Calculated surface energy and mean nearest-neighbour distance of films with (110) faces

Listed here are 14 films with (110) faces together with their surface energy and mean nearest-neighbour distance, each calculated with PET-OMat-S in UPET 0.3.1.

| crystal | crystal structure | film | surface energy (J/m²) | mean nearest-neighbour distance (Å) |
|---|---|---|---|---|
| MnFe3(110) | P4/mmm | 7.8 Å | 2.5 | 2.4258 |
| TaAgS3(110) | Cmcm | 9.9 Å | 0.7 | 2.4333 |
| TlCuSe2(110) | I-42d | 6.2 Å | 0.3 | 2.4395 |
| GaAs(110) | zinc blende | 12.1 Å | 0.5 | 2.4742 |
| Re2W5(110) | C2/m | 12.9 Å | 3.2 | 2.6570 |
| Ni(110) | fcc | 11.2 Å | 2.5 | 2.4200 |
| PtRu(110) | P4/mmm | 7.6 Å | 2.4 | 2.6414 |
| Nb(110) | bcc | 7.0 Å | 2.0 | 2.7955 |
| TiMoSi4(110) | F222 | 6.1 Å | 2.3 | 2.4450 |
| ZnSe(110) | zinc blende | 6.1 Å | 0.3 | 2.4328 |
| FeCo(110) | CsCl type | 10.0 Å | 2.3 | 2.4230 |
| Sc3AlInN5(110) | I4mm | 6.7 Å | 0.9 | 2.1249 |
| LiSi2N3(110) | Cmc2_1 | 4.6 Å | 1.6 | 1.7320 |
| VRu(110) | CsCl type | 4.2 Å | 2.2 | 2.4880 |

For these crystals, knowing the surface energy gives little indication of the mean nearest-neighbour distance.